Density and volume per atom across a set of crystals that contain lanthanum

This section looks at 14 crystals that contain lanthanum. For each of them, the density and volume per atom were calculated with PBEsol, using VASP.

```
crystal	density (g/cm³)	volume per atom (Å³)
LaGa2FeO6 (I-42m)	6.636	10.765
KLaTa2O6 (Fm-3m)	8.191	12.891
LaYRu6B4 (P6/mmm)	9.276	13.090
LaNbO4 (I4_1/a)	5.937	13.790
LaNi2 (cubic Laves)	8.993	15.775
Sr2LaTaO6 (P4/mmm)	6.184	15.872
LaMnCoSi2 (I-4m2)	6.458	15.889
La2NiSi3 (P-6m2)	5.738	20.293
LaCrSi (P4/nmm)	5.899	20.548
La2MgSi3Ge3 (Amm2)	5.244	21.262
BaLaAu10 (Pmmm)	14.576	21.321
LaNdCl6 (P-6)	4.105	25.074
La3Si2F (P-4m2)	5.163	26.365
La2Y2Si3 (P-6m2)	4.207	30.445
```

As a rough trend, the volume per atom is smaller for crystals whose density is higher. An exception is BaLaAu10: its density is higher than that of LaNbO4 (14.576 g/cm³ against 5.937 g/cm³), yet its volume per atom is larger (21.321 Å³ against 13.790 Å³). The larger volume per atom of BaLaAu10 would on its own lower the density, but its atoms are heavier on average, at 187.16 u against 49.30 u for LaNbO4. As density is the mean atomic mass divided by the volume per atom, this is why BaLaAu10 ends up the denser of the two. Of the crystals in the table, La2Y2Si3 has the largest volume per atom, at 30.445 Å³, and LaGa2FeO6 has the smallest volume per atom, at 10.765 Å³. The 4 crystals that contain oxygen have a mean volume per atom of 13.329 Å³, while the others have a mean volume per atom of 21.006 Å³.